Crystals of two elements: volume per atom and density

We compute the volume per atom and density of 10 crystals of two elements with PBE, using the unnamed code, and collect the results in the table. Unlike the other columns, the mean atomic mass depends only on the formula.

| crystal | mean atomic mass (u) | volume per atom (Å³) | density (g/cm³) |
|---|---|---|---|
| BP (I-4m2) | 20.89 | 11.76 | 2.95 |
| AlRu5 (P-6m2) | 88.72 | 13.84 | 10.65 |
| EuOs (CsCl type) | 171.09 | 20.64 | 13.76 |
| Ta3Br2 (R-3m) | 140.53 | 22.18 | 10.52 |
| NaP3 (P-31m) | 28.98 | 22.50 | 2.14 |
| CuSn5 (P-6m2) | 109.52 | 25.36 | 7.17 |
| InS (Pnnm) | 73.44 | 26.07 | 4.68 |
| Ga3Sb (Pmmm) | 82.73 | 27.30 | 5.03 |
| Os2I (Pn-3m) | 169.12 | 29.80 | 9.42 |
| Al3Cl (ReO3 type) | 29.10 | 39.60 | 1.22 |

At 13.76 g/cm³, the density of EuOs exceeds that of every other crystal here, and at 1.22 g/cm³, the density of Al3Cl falls below all the rest. A higher mean atomic mass tends to go with a higher density in this set. An exception is Os2I, whose mean atomic mass of 169.12 u is higher than that of AlRu5 (88.72 u), while its density, 9.42 g/cm³, is lower than that of AlRu5, 10.65 g/cm³. Os2I has heavier atoms than AlRu5, yet it is less dense. Each atom occupies 29.80 Å³ on average, compared with 13.84 Å³ in AlRu5, and this accounts for the difference. The comparison of Al3Cl with BP gives a further exception. With 29.10 u against 20.89 u, Al3Cl has the higher mean atomic mass, while its density of 1.22 g/cm³ is lower than the 2.95 g/cm³ of BP. Although the atoms of Al3Cl are heavier than those of BP, Al3Cl has the lower density. Density is mean atomic mass over volume per atom, and the volume per atom of Al3Cl (39.60 Å³) exceeds that of BP (11.76 Å³).